## Point defects in crystals that contain aluminium: outward shift of the neighbours, defect formation energy and maximum shift of a host atom

I calculated the outward shift of the neighbours, defect formation energy and maximum shift of a host atom of 10 point defects in crystals that contain aluminium with MACE-MPA-0, using MACE, and the values are collected in the table below.

```
crystal	crystal structure	defect	mean outward shift of neighbours (Å)	defect formation energy (eV)	max. shift of a host atom (Å)
ScAlN2	R-3m	N-on-Al antisite, cell of 28 atoms	0.147	8.392	0.23
Al2O3	C2/m	Al vacancy (4-fold site), cell of 29 atoms	0.122	4.394	0.18
GaAlN2	R-3m	Ga vacancy, cell of 27 atoms	0.153	2.140	0.16
TaNb3Al12	P2/m	Nb-on-Al antisite (site 6 of 6), cell of 32 atoms	0.023	1.933	0.06
TiAl6W	P4/mmm	W-on-Ti antisite, cell of 32 atoms	-0.004	0.897	0.02
AlIn2AsP2	Cm	In-on-Al antisite, cell of 36 atoms	0.149	0.752	0.17
Al	fcc	Al vacancy, cell of 26 atoms	-0.025	0.690	0.03
Nb2AlCu	Pmmm	Nb-on-Cu antisite, cell of 32 atoms	0.037	0.405	0.06
YAl2N3	P-3m1	Y-on-Al antisite, cell of 24 atoms	0.136	0.011	0.16
Al2SbAs	Cm	As-on-Sb antisite (site 3 of 3), cell of 24 atoms	-0.139	-0.683	0.15
```

I get the largest maximum shift of a host atom for the N-on-Al antisite in ScAlN2 (0.23 Å) and the smallest maximum shift of a host atom for the W-on-Ti antisite in TiAl6W (0.02 Å). I see a general trend: a larger outward shift of the neighbours usually comes with a larger maximum shift of a host atom.

I'd point out the Ga vacancy in GaAlN2 and the Al vacancy in Al2O3 as a counterexample. The Ga vacancy in GaAlN2 has an outward shift of the neighbours of 0.153 Å and the Al vacancy in Al2O3 one of 0.122 Å, while their maximum shifts of a host atom are 0.16 Å and 0.18 Å, so the maximum shift of a host atom of the Ga vacancy in GaAlN2 is smaller. Split by whether they contain nitrogen, the crystals give mean maximum shifts of a host atom of 0.18 Å (those 3) and 0.10 Å (the rest).

The defects are neutral, and their energies are for atoms exchanged with the pure elements.